This table records the Young's modulus, longitudinal speed of sound and Poisson's ratio obtained for 12 crystals that contain ruthenium. All values were calculated with PET-OMat-S in UPET.

\begin{tabular}{lrrr}
\hline
crystal & Young's modulus (GPa) & longitudinal speed of sound (km/s) & Poisson's ratio \\
\hline
CoRuSi2 (P2\_1) & 245.6 & 6.672 & 0.30 \\
NbAlRu2 (Heusler) & 291.2 & 6.465 & 0.28 \\
FeRu3 (Cu3Au type) & 390.2 & 6.172 & 0.20 \\
CoNiRu2 (R-3m) & 319.6 & 6.066 & 0.26 \\
Ru3OsAs8 (C2/m) & 249.8 & 5.759 & 0.23 \\
Sc2TiRu3 (P-3m1) & 166.5 & 5.619 & 0.33 \\
TiPtRuSi2 (I-4m2) & 171.5 & 5.554 & 0.34 \\
Fe4Co5NiRu2 (I4/mmm) & 173.1 & 5.251 & 0.33 \\
RuBiO3 (R3c) & 144.3 & 4.744 & 0.33 \\
Co4NiRuGe4 (P4/mmm) & 79.9 & 4.685 & 0.42 \\
Hf2NiRu (Immm) & 144.3 & 4.298 & 0.36 \\
CaRu4Sb12 (Im-3) & 101.2 & 4.233 & 0.30 \\
\hline
\end{tabular}

FeRu3 had the highest Young's modulus in the table (390.2 GPa), and Co4NiRuGe4 had the lowest Young's modulus (79.9 GPa). Crystals with a higher Young's modulus mostly had a higher longitudinal speed of sound as well. Against this tendency, the longitudinal speed of sound of CoNiRu2 (6.066 km/s) was lower than that of CoRuSi2 (6.672 km/s), even though its Young's modulus was higher (319.6 GPa against 245.6 GPa).

Whether each of these crystals can actually be made was not shown by the calculations. Some of them exist only on paper.